This page collects the net spin moment per atom, volume per atom and effective hole mass of 8 crystals that contain manganese, as calculated with r2SCAN in the unnamed code.

<table>
<tr><th>crystal</th><th>structure</th><th>net moment per atom (μB)</th><th>volume per atom (Å³)</th><th>hole mass (mₑ)</th></tr>
<tr><td>MnCr2S4</td><td>spinel</td><td>1.6</td><td>18.56</td><td>1.011</td></tr>
<tr><td>MgMnCu4Si2S8</td><td>Pm</td><td>0.3</td><td>18.51</td><td>0.792</td></tr>
<tr><td>MnCd3S4</td><td>Pmm2</td><td>0.0</td><td>24.38</td><td>0.530</td></tr>
<tr><td>LaMnAsO</td><td>P4/nmm</td><td>0.0</td><td>19.23</td><td>0.479</td></tr>
<tr><td>MnGaInTe4</td><td>I-4</td><td>0.7</td><td>33.43</td><td>0.263</td></tr>
<tr><td>MnPb3Te2Se2</td><td>Pm</td><td>0.6</td><td>31.63</td><td>0.235</td></tr>
<tr><td>MnCd3Te4</td><td>P-43m</td><td>0.6</td><td>34.33</td><td>0.215</td></tr>
<tr><td>MnInAsSe</td><td>R3m</td><td>1.2</td><td>27.18</td><td>0.127</td></tr>
</table>

Crystals with a larger effective hole mass mostly show a smaller volume per atom, with some exceptions. Comparing MnGaInTe4 and MnInAsSe shows an exception. The effective hole mass is larger for MnGaInTe4 (0.263 mₑ) than for MnInAsSe (0.127 mₑ). The volume per atom, however, is larger for MnGaInTe4 (33.43 Å³) than for MnInAsSe (27.18 Å³). The 3 crystals that contain tellurium have a mean volume per atom of 33.13 Å³, compared with 21.57 Å³ for the rest.